### Defect formation energy and maximum shift of a host atom of point defects in crystals that contain selenium

PET-MAD-S 1.6 calculations in UPET 0.3.1 supplied the defect formation energy and maximum shift of a host atom of the 9 point defects in crystals that contain selenium in the following table.

```
crystal,crystal structure,defect,defect formation energy (eV),max. shift of a host atom (Å)
Cd2TeSe,P3m1,"Se-on-Te antisite, cell of 36 atoms",-0.4,0.158
MgCdSeS,P3m1,"S-on-Se antisite, cell of 36 atoms",-0.3,0.113
Cd2SeS,P-4m2,"S-on-Se antisite, cell of 32 atoms",-0.1,0.083
In2CdSe4,P-42m,"In-on-Cd antisite, cell of 28 atoms",0.0,0.043
Ge2Sb2Se5,–,"Sb-on-Ge antisite, sheet, cell of 36 atoms",0.1,0.470
Cu2GeSe3,Cc,"Cu vacancy (site 1 of 2), cell of 35 atoms",0.2,0.132
SrHfSe6,–,"Se vacancy (13-fold site), sheet, cell of 31 atoms",1.6,0.233
GeSnSe4,I-4,"Sn vacancy, +0.8% biaxial strain in the (001) plane, cell of 29 atoms",3.3,1.609
YSe,I4/mmm,"Y interstitial, −2% biaxial strain in the (001) plane, cell of 33 atoms",6.8,0.734
```

Sorting the table by defect formation energy shows the maximum shift of a host atom increasing for the most part. A departure from this is found for the In-on-Cd antisite in In2CdSe4 and the Se-on-Te antisite in Cd2TeSe. Although the defect formation energy of the In-on-Cd antisite in In2CdSe4 is higher (0.0 eV versus −0.4 eV), its maximum shift of a host atom is smaller (0.043 Å versus 0.158 Å). No crystal in the table exceeds the Y interstitial in YSe in defect formation energy (6.8 eV), and none falls below the Se-on-Te antisite in Cd2TeSe (−0.4 eV). Averaged over the 4 crystals that contain cadmium, the defect formation energy is −0.2 eV, against 2.4 eV for the others.